Calculated lattice parameter c and density for 9 crystals of the WC type follow. Method: r2SCAN, program: GPAW.

```
crystal  c (Å)  density (g/cm³)
VN        2.64             6.29
NbN       2.87             8.20
AlPt      3.96            12.30
CoOs      4.10            16.62
InCu      4.11             8.42
InAg      4.63             9.03
ZrHf      5.10             9.76
LiMg      5.11             1.21
LuY       5.58             7.01
```

The table gives no clear connection between lattice parameter c and density.